For 7 films that contain palladium, the net spin moment per atom, work function and density of states near the Fermi level given below were obtained from PBEsol calculations performed in SIESTA. The calculations used structures previously relaxed with PBE.

```
crystal          crystal structure                     film  net moment per atom (μB)  work function (eV)  DOS within 0.2 eV of the Fermi level (states/eV per atom)
Fe3Pd2Pt(110)               P4/mmm                    3.8 Å                     1.785               4.612                                                       1.05
NiPd(11-20)                   R-3m                    8.1 Å                     0.548               4.499                                                       1.76
Co2Pd(10-10)              P6_3/mmc                   14.5 Å                     1.380               4.345                                                       1.31
FePd(11-20)                   R-3m                    6.8 Å                     1.691               4.203                                                       0.98
Ni3Pd2(001)                   Immm                    6.8 Å                     0.582               4.517                                                       1.82
Co2PdPt(110)                  Pmmm                    6.5 Å                     1.188               5.057                                                       1.20
Co2Ni2PdPt(001)                  –  13 Å, Pd at the surface                     0.977               4.721                                                       1.31
```

With 1.785 μB, Fe3Pd2Pt(110) shows the largest net spin moment per atom of the crystals listed, whereas NiPd(11-20) shows the smallest net spin moment per atom, 0.548 μB. Crystals with a larger net spin moment per atom tend to have a lower density of states near the Fermi level. Fe3Pd2Pt(110) and FePd(11-20) depart from this tendency. Fe3Pd2Pt(110) has the larger net spin moment per atom (1.785 μB against 1.691 μB), yet its density of states near the Fermi level (1.05 states/eV per atom) is higher than that of FePd(11-20) (0.98 states/eV per atom). For the 3 crystals that contain nickel, the net spin moment per atom averages 0.702 μB. The other crystals average 1.511 μB.